### Density, band gap and volume per atom for a set of crystals of two elements

This table covers 8 crystals of two elements. The columns give density, band gap and volume per atom, calculated with RPBE+D3(BJ) using VASP. The formula of each crystal fixes its mean atomic mass. The calculations play no part in it.

\begin{tabular}{lrrrr}
\hline
crystal & density (g/cm³) & band gap (eV) & mean atomic mass (u) & volume per atom (Å³) \\
\hline
HgTe (zinc blende) & 8.7 & 0.0 & 164.09 & 31.4 \\
CuI (zinc blende) & 6.7 & 1.8 & 95.22 & 23.6 \\
HfC (rock salt) & 14.1 & 0.0 & 95.25 & 11.2 \\
CdTe (zinc blende) & 6.4 & 1.2 & 120.00 & 31.0 \\
AlAs (zinc blende) & 4.1 & 1.6 & 50.95 & 20.9 \\
ZnS (zinc blende) & 4.5 & 2.6 & 48.72 & 18.2 \\
Ga4S (Pm-3m) & 4.5 & 0.0 & 62.19 & 23.0 \\
BN (R3m) & 2.5 & 4.2 & 12.41 & 8.2 \\
\hline
\end{tabular}

- HgTe has the largest volume per atom in the table, at 31.4 Å³. BN has the smallest, at 8.2 Å³.
- As a tendency, a larger volume per atom goes with a higher mean atomic mass.
- AlAs and HfC go against the tendency. The volume per atom is larger for AlAs, at 20.9 Å³ against 11.2 Å³. Its mean atomic mass is still lower, at 50.95 u against 95.25 u.